Calculated density of states near the Fermi level and volume per atom of crystals that contain copper

This entry collects 6 crystals that contain copper. For each one, the density of states near the Fermi level and volume per atom were calculated with PBEsol, and the runs were done in the unnamed plane-wave code.

```
crystal,structure,DOS within 0.2 eV of the Fermi level (states/eV per atom),volume per atom (Å³)
Al4CuPt,I422,0.4,15.233
TiAlCuRh,P4mm,0.8,13.642
Al4Cu3,C2/m,0.4,13.635
Cu2AgIr,I-4m2,0.7,13.437
Cu5Pt,C2/m,0.3,12.090
CuO,P4_2/mnm,1.0,11.607
```

There is no clear trend linking the density of states near the Fermi level to the volume per atom in this set. A mean volume per atom of 14.170 Å³ is found for the 3 crystals that contain aluminium, against 12.378 Å³ for the remaining ones. At 15.233 Å³, Al4CuPt tops the table in volume per atom, while CuO sits at the bottom with 11.607 Å³.